Here you find calculated maximum shift of a host atom, outward shift of the neighbours and density of states near the Fermi level for 7 sulfur vacancies. The method is GFN1-xTB, and the program is tblite 0.8.0.

\begin{tabular}{lrrrrr}
\hline
crystal & crystal structure & defect & max. shift of a host atom (Å) & mean outward shift of neighbours (Å) & DOS within 0.4 eV of the Fermi level (states/eV per atom) \\
\hline
NbW2MoS8 & P-6m2 & S vacancy (site 3 of 4), cell of 35 atoms & 0.1 & -0.1 & 0.3 \\
NbWMo2S8 & Cm & S vacancy (site 1 of 8), cell of 23 atoms & 0.1 & -0.1 & 0.4 \\
NbMo3S8 & Pmm2 & S vacancy (site 4 of 4), cell of 23 atoms & 0.1 & -0.1 & 0.4 \\
NbMoS4 & P-6m2 & S vacancy (next to 3 Nb), cell of 23 atoms & 0.2 & -0.2 & 0.4 \\
NbWS4 & – & S vacancy (next to 2 Nb and 1 W), sheet, cell of 35 atoms & 0.2 & -0.1 & 0.5 \\
NbW2S6 & – & S vacancy (next to 1 Nb and 2 W), sheet, cell of 26 atoms & 0.3 & -0.1 & 0.6 \\
NbS2 & – & S vacancy, sheet, cell of 35 atoms & 0.4 & 0.4 & 0.8 \\
\hline
\end{tabular}

Crystals with a higher density of states near the Fermi level tend to have a larger maximum shift of a host atom as well. The S vacancy in NbS2 has the highest density of states near the Fermi level in the table, with 0.8 states/eV per atom. The S vacancy in NbW2MoS8 has the lowest density of states near the Fermi level, with 0.3 states/eV per atom. The mean density of states near the Fermi level is 0.4 states/eV per atom for the 4 crystals that contain molybdenum. It is 0.6 states/eV per atom for the remaining crystals.